# Computed maximum shift of a host atom, outward shift of the neighbours and defect formation energy for point defects in crystals that contain tantalum

Computed with PET-OMat-S (UPET): maximum shift of a host atom, outward shift of the neighbours and defect formation energy for 11 point defects in crystals that contain tantalum.

```
crystal	crystal structure	defect	max. shift of a host atom (Å)	mean outward shift of neighbours (Å)	defect formation energy (eV)
TaNbO5	C2/m	Ta vacancy, cell of 27 atoms	0.746	0.158	16.783
Na2TaNbO6	R-3	Nb vacancy, cell of 39 atoms	0.458	0.027	16.577
Ta4Co2N	Fd-3m	Co vacancy, cell of 27 atoms	0.194	-0.006	1.395
HfTa4C5	C2/m	C vacancy (next to 2 Hf and 4 Ta), cell of 29 atoms	0.106	0.078	0.594
TaSiAs	P4/nmm	Si vacancy, cell of 23 atoms	0.093	-0.022	2.219
Hf3TaNb2N6	P3m1	Nb vacancy (site 2 of 2), cell of 47 atoms	0.085	0.057	1.317
HfTa2C3	P-3m1	Ta vacancy (site 1 of 3), cell of 47 atoms	0.073	0.048	4.869
TaCo3Ni3Mo	Amm2	Co-on-Mo antisite, cell of 32 atoms	0.027	-0.020	0.765
Hf2Ta3NbN6	P-6m2	Ta-on-Hf antisite, cell of 48 atoms	0.025	-0.022	1.366
Ta2WMoP4	Cm	Mo-on-Ta antisite (site 1 of 2), cell of 24 atoms	0.024	-0.021	0.522
TiTaNb2C4	P2/m	Ti-on-Ta antisite, cell of 32 atoms	0.020	-0.012	-0.540
```

Where the defect formation energy is higher, the maximum shift of a host atom is mostly larger as well. Compare the Ta vacancy in HfTa2C3 and the C vacancy in HfTa4C5: the defect formation energy of the Ta vacancy in HfTa2C3 is higher (4.869 eV against 0.594 eV), while its maximum shift of a host atom is smaller (0.073 Å against 0.106 Å). The defect formation energy ranges from -0.540 eV for the Ti-on-Ta antisite in TiTaNb2C4 to 16.783 eV for the Ta vacancy in TaNbO5. The defects are neutral, and their energies are for atoms exchanged with the pure elements.